The table lists the minimum direct gaps of 8 crystals of space group Cmcm, which I calculated with HSE06 in the unnamed plane-wave code. The geometries used here had been relaxed with r2SCAN in advance. The mean atomic mass is taken from the formula and is not an output of the calculations.

\begin{tabular}{lrr}
\hline
crystal & mean atomic mass (u) & minimum direct gap (eV) \\
\hline
SrMgO2 & 35.98 & 5.2 \\
Hf3N2O3 & 76.44 & 4.7 \\
BaZnSO & 62.69 & 3.7 \\
SrO2 & 39.87 & 4.8 \\
MgGeO3 & 28.99 & 4.8 \\
Ti3N2O3 & 27.45 & 2.9 \\
AgC2N3 & 28.99 & 4.5 \\
NiPbO2 & 74.47 & 2.7 \\
\hline
\end{tabular}

I find no clear link between the mean atomic mass and the minimum direct gap in this set. The largest minimum direct gap I found is that of SrMgO2 (5.2 eV). The smallest minimum direct gap is that of NiPbO2 (2.7 eV).